Calculated mean nearest-neighbour distance and energy above the bulk of single layers that contain sulfur

The table below lists the mean nearest-neighbour distance and energy above the bulk of 9 single layers that contain sulfur. All values were calculated with PET-OMAD-S+D3(BJ) in UPET.

| crystal | mean nearest-neighbour distance (Å) | energy above the bulk (J/m²) |
|---|---|---|
| Cu2WS4 | 2.247 | 0.6 |
| W3SeS5 | 2.405 | 0.9 |
| GaInS2 | 2.420 | 0.5 |
| In2S3 | 2.558 | 0.5 |
| In2SeS | 2.569 | 0.5 |
| HfSnSe2S2 | 2.579 | 0.6 |
| Sb4SeS5 | 2.679 | 0.6 |
| BiSbS3 | 2.687 | 0.6 |
| Sb2TeSeS | 2.791 | 0.7 |

- In this table there is no clear relation between the mean nearest-neighbour distance and the energy above the bulk.
- Although the mean nearest-neighbour distance of W3SeS5 (2.405 Å) is close to that of GaInS2 (2.420 Å), their energies above the bulk differ clearly, at 0.9 J/m² and 0.5 J/m².
- Sb2TeSeS has the largest mean nearest-neighbour distance in the table (2.791 Å), and Cu2WS4 the smallest (2.247 Å).